Band gap, Young's modulus and maximum atomic spin moment of crystals that contain manganese

We list 9 crystals that contain manganese in the table below. Each row shows the band gap, Young's modulus and maximum atomic spin moment of one crystal. These values were computed with rVV10 in the unnamed code.

```
crystal            band gap (eV)  Young's modulus (GPa)  max. spin moment of an atom (μB)
MnBr2 (R-3m)               1.566                     28                             4.382
MnZnBr2Cl2 (C2/m)          1.417                     28                             4.319
MgMnBr2Cl2 (C2/m)          1.394                     28                             4.351
MnCoBr2Cl2 (C2/m)          0.000                     28                             4.315
MnI2 (C2/m)                1.204                     29                             4.396
MnNiBr2Cl2 (C2/m)          0.180                     31                             4.327
MnZnCl4 (C2/m)             1.612                     32                             4.351
MnFePBr (Pmm2)             0.000                     56                             2.356
MnAu (CsCl type)           0.000                     87                             3.885
```

- Compare MnZnBr2Cl2 with MnNiBr2Cl2. Their maximum atomic spin moment is close, at 4.319 μB and 4.327 μB. Their band gap is clearly different, at 1.417 eV and 0.180 eV.
- Where the maximum atomic spin moment is larger, the band gap is usually larger too.
- MnI2 and MnZnCl4 form an exception. MnI2 has the larger maximum atomic spin moment of the two, with 4.396 μB against 4.351 μB. Its band gap, however, is smaller, with 1.204 eV against 1.612 eV.